For 11 crystals of space group P-4m2 that contain tellurium, the minimum direct gaps were calculated with HSE06 in VASP. The results are listed in the table below. The crystal structures were relaxed beforehand with PBEsol. The mean atomic mass is not a calculated result. It follows directly from the chemical formula.

| crystal | minimum direct gap (eV) | mean atomic mass (u) |
|---|---|---|
| Mg2TeS | 2.6 | 52.07 |
| LiIn3P2Te2 | 1.6 | 83.57 |
| NaIn3P2Te2 | 1.4 | 85.57 |
| MgZnTe2 | 2.5 | 86.22 |
| KIn3P2Te2 | 1.3 | 87.59 |
| NaCdCuTe2 | 1.4 | 90.83 |
| NaLiHgTe2 | 1.1 | 97.14 |
| KNaHgTe2 | 0.5 | 103.58 |
| KIn3Sb2Te2 | 0.8 | 110.28 |
| In3AgSb2Te2 | 0.5 | 118.88 |
| HgCdTe2 | 0.7 | 142.05 |

In the series LiIn3P2Te2 1.6 eV, NaIn3P2Te2 1.4 eV, KIn3P2Te2 1.3 eV, one element is replaced at each step by the next element down its group, and the minimum direct gap decreases every time. As a rule, a larger minimum direct gap goes with a lower mean atomic mass, though not in every case. The tendency does not hold for HgCdTe2 and KNaHgTe2. The minimum direct gap of HgCdTe2, 0.7 eV, is larger than that of KNaHgTe2, 0.5 eV, but its mean atomic mass, 142.05 u, is higher than the 103.58 u of KNaHgTe2.